## Crystals of space group P-3m1: density and volume per atom

For this table we took 20 crystals of space group P-3m1 and ran PBEsol calculations in VASP to get their density and volume per atom. We did not compute the mean atomic mass. We just read it off the chemical formula.

| crystal | density (g/cm³) | mean atomic mass (u) | volume per atom (Å³) |
|---|---|---|---|
| ScTiN2 | 4.9 | 30.2 | 10.16 |
| VCo2N3 | 7.3 | 35.1 | 7.96 |
| Ca3Sc2HfO9 | 4.4 | 35.5 | 13.46 |
| Sc2GaInO6 | 5.0 | 37.0 | 12.18 |
| VMnP2 | 5.6 | 42.0 | 12.41 |
| Ba2CaSi6 | 3.8 | 53.7 | 23.27 |
| NbMo2N3 | 9.0 | 54.5 | 10.10 |
| Al2Co9Ge | 8.3 | 54.7 | 10.95 |
| ZnCd5O6 | 8.0 | 60.3 | 12.47 |
| Ba2ReGeO6 | 7.0 | 62.9 | 14.87 |
| BaCd2P2 | 5.7 | 84.8 | 24.76 |
| Ta5NbC6 | 13.5 | 89.1 | 10.97 |
| ZnHgPt2Si4 | 9.1 | 96.1 | 17.59 |
| Sc3NiPt2 | 9.7 | 97.3 | 16.73 |
| Nd2Se3 | 6.5 | 105.1 | 27.02 |
| Ta4V6SiPb | 11.5 | 105.4 | 15.18 |
| YbZn2Sb2 | 7.5 | 109.5 | 24.30 |
| HgPtSi2 | 10.0 | 113.0 | 18.72 |
| Y3MgTl2 | 7.5 | 116.6 | 25.93 |
| In3Au2 | 10.8 | 147.7 | 22.63 |

For volume per atom, the range ran from 7.96 Å³ for VCo2N3 up to 27.02 Å³ for Nd2Se3. Crystals whose mean atomic mass was higher usually had a volume per atom that was larger as well, with some exceptions. Take Ta5NbC6 and Ba2CaSi6. Ta5NbC6 had a higher mean atomic mass (89.1 u vs. 53.7 u) but a smaller volume per atom (10.97 Å³ vs. 23.27 Å³), which went against the trend.